**Table of formation energy and mean nearest-neighbour distance: crystals of space group P2/m**

This page collects calculated values of formation energy and mean nearest-neighbour distance for 11 crystals of space group P2/m. All calculations were carried out in VASP 6.6.1 with r2SCAN.

\begin{tabular}{lrr}
\hline
crystal & formation energy (eV/atom) & mean nearest-neighbour distance (Å) \\
\hline
Ta2Pd5Ir5 & -0.27 & 2.7303 \\
TiTa5Ru6 & -0.48 & 2.6426 \\
HfPtTe2Se2 & -0.72 & 2.6416 \\
Al3Co2Ag & -0.18 & 2.4536 \\
Si5Sn & 0.09 & 2.3930 \\
NiPd2IrSi8 & -0.30 & 2.3917 \\
ScAlIn2N4 & -0.77 & 2.1916 \\
HfTiW2O8 & -2.70 & 1.9877 \\
Ti3NbO8 & -3.23 & 1.9709 \\
NbVMo2O8 & -2.37 & 1.9585 \\
SiGe3O8 & -2.11 & 1.8352 \\
\hline
\end{tabular}

The highest formation energy in the table belongs to Si5Sn (0.09 eV/atom), and the lowest to Ti3NbO8 (-3.23 eV/atom). A higher formation energy usually goes with a larger mean nearest-neighbour distance in this table.

A case that does not fit is the comparison of Si5Sn (formation energy 0.09 eV/atom, mean nearest-neighbour distance 2.3930 Å) with TiTa5Ru6 (formation energy -0.48 eV/atom, mean nearest-neighbour distance 2.6426 Å), where the higher formation energy is accompanied by a smaller mean nearest-neighbour distance. Likewise, NiPd2IrSi8 has a higher formation energy than HfPtTe2Se2 (-0.30 eV/atom and -0.72 eV/atom, respectively), but a smaller mean nearest-neighbour distance (2.3917 Å and 2.6416 Å). The 4 crystals that contain oxygen have a mean formation energy of -2.60 eV/atom, compared with -0.38 eV/atom for the others.